This table reports the elastic constant C44, Young's modulus and minimum optical phonon frequency of 20 crystals that contain gallium, calculated with SevenNet-l3i5+D3(BJ) using SevenNet.

| crystal | structure | C44 (GPa) | Young's modulus (GPa) | min. optical phonon at Γ (cm⁻¹) |
|---|---|---|---|---|
| GaInS2 | P-6m2 | 5.67 | 34.42 | 17.02 |
| Ga4TeSe3 | P3m1 | 6.03 | 30.41 | 15.44 |
| Ga4Se3S | P3m1 | 6.09 | 37.92 | 16.82 |
| Al2Ga6TeSe7 | P3m1 | 6.22 | 32.88 | 10.42 |
| GaInSe2 | R3m | 7.05 | 32.45 | 33.68 |
| GaIn5Se5S | P3m1 | 7.08 | 32.02 | 13.77 |
| LuAlGa2S6 | R3 | 21.17 | 74.61 | 68.53 |
| ScGaCu2O4 | P-3m1 | 21.63 | 127.10 | 49.20 |
| Li2AlGaGe2 | R3m | 27.87 | 80.55 | 74.88 |
| AlGaCu2O4 | P-3m1 | 29.78 | 172.23 | 57.97 |
| GaAlP2 | P3m1 | 32.87 | 105.38 | 95.92 |
| GaIn4P5 | I-4 | 41.36 | 88.66 | 79.11 |
| ZnGaTlO4 | R3m | 44.41 | 115.96 | 69.66 |
| YGaIn4N6 | P3 | 46.54 | 127.00 | 91.93 |
| ScGaIn4N6 | P3 | 46.58 | 133.63 | 93.69 |
| Ga3SbO6 | R3 | 55.59 | 160.92 | 122.31 |
| GaIn4N5 | I-4 | 81.17 | 141.73 | 115.77 |
| ScGa2InO6 | P-3m1 | 94.61 | 198.41 | 94.33 |
| AlGa2InO6 | P-3m1 | 95.85 | 183.99 | 95.01 |
| ScAl2GaO6 | P-3m1 | 122.49 | 250.24 | 113.19 |

There is a general tendency for the elastic constant C44 to be higher where the Young's modulus is higher. An exception is ScGaCu2O4: its Young's modulus (127.10 GPa) is higher than that of GaIn4P5 (88.66 GPa), yet its elastic constant C44, 21.63 GPa, is lower than that of GaIn4P5 (41.36 GPa). Averaged over the 5 entries that contain selenium, the Young's modulus is 33.14 GPa, whereas the remaining crystals average 132.99 GPa.